**Densities of states near the Fermi level of crystals of two elements from calculation**

In a series of VASP 6.6.1 calculations with LDA, the densities of states near the Fermi level were determined for 8 crystals of two elements, and the table summarizes the outcome. The crystal structures were taken from an earlier relaxation with PBE+D3(BJ). The column giving the mean atomic mass is determined by the formula of each crystal rather than by the calculations.

```
crystal          DOS within 0.2 eV of the Fermi level (states/eV per atom)  mean atomic mass (u)
In2Te3 (R-3m)                                                          0.3                   122
PdBi2 (I4/mmm)                                                         0.4                   175
BiSe (P2_1/c)                                                          0.4                   144
CuO2 (Cmcm)                                                            0.8                    32
AuO2 (Cmcm)                                                            0.8                    76
VCl3 (R-3)                                                             1.0                    39
AgO2 (Cmcm)                                                            0.7                    47
NbS2 (P6_3/mmc)                                                        0.9                    52
```

Of all the crystals listed, VCl3 shows the highest density of states near the Fermi level (1.0 states/eV per atom) and In2Te3 the lowest (0.3 states/eV per atom). Crystals with a higher density of states near the Fermi level tend to have a lower mean atomic mass, although the trend is not strict. An exception to the trend appears when PdBi2 is compared with In2Te3. The density of states near the Fermi level of PdBi2, 0.4 states/eV per atom, is higher than that of In2Te3, 0.3 states/eV per atom, and still its mean atomic mass is higher, 175 u against 122 u. The series CuO2 0.8 states/eV per atom, AgO2 0.7 states/eV per atom, AuO2 0.8 states/eV per atom differs only in one element, which moves down a group of the periodic table, but the density of states near the Fermi level follows no steady trend along it.